**Results for silver-doped crystals: substitution energy and maximum gap near the Fermi level**

VASP was used with PBEsol to calculate the substitution energy and maximum gap near the Fermi level of 8 silver-doped crystals. The table gives the results.

| crystal | crystal structure | defect | substitution energy (eV) | max. gap near the Fermi level (eV) |
|---|---|---|---|---|
| SrMg2Sb2 | P-3m1 | Ag-doped, cell of 30 atoms | 1.290 | 0.8 |
| CsGeBr3 | R3m | Ag-doped, cell of 35 atoms | 0.820 | 1.4 |
| Li3NbS4 | P-43m | Ag-doped, cell of 32 atoms | 1.661 | 2.5 |
| Lu2MgS4 | spinel | Ag-doped, cell of 28 atoms | 3.531 | 1.6 |
| MgZn2CdS4 | P3m1 | Ag-doped, cell of 32 atoms | 1.713 | 1.4 |
| NaI | rock salt | Ag-doped, cell of 32 atoms | 2.381 | 2.8 |
| NaLiAl2O4 | C2/m | Ag-doped, cell of 32 atoms | 3.617 | 3.2 |
| Cd2AsP3 | C2 | Ag-doped, cell of 24 atoms | 0.897 | 0.6 |

Crystals with a higher substitution energy mostly have a larger maximum gap near the Fermi level as well. Ag-doped SrMg2Sb2 and Ag-doped CsGeBr3 break the tendency. With 1.290 eV, the substitution energy of Ag-doped SrMg2Sb2 is higher than the 0.820 eV of Ag-doped CsGeBr3. Its maximum gap near the Fermi level, 0.8 eV, is smaller than the 1.4 eV of Ag-doped CsGeBr3.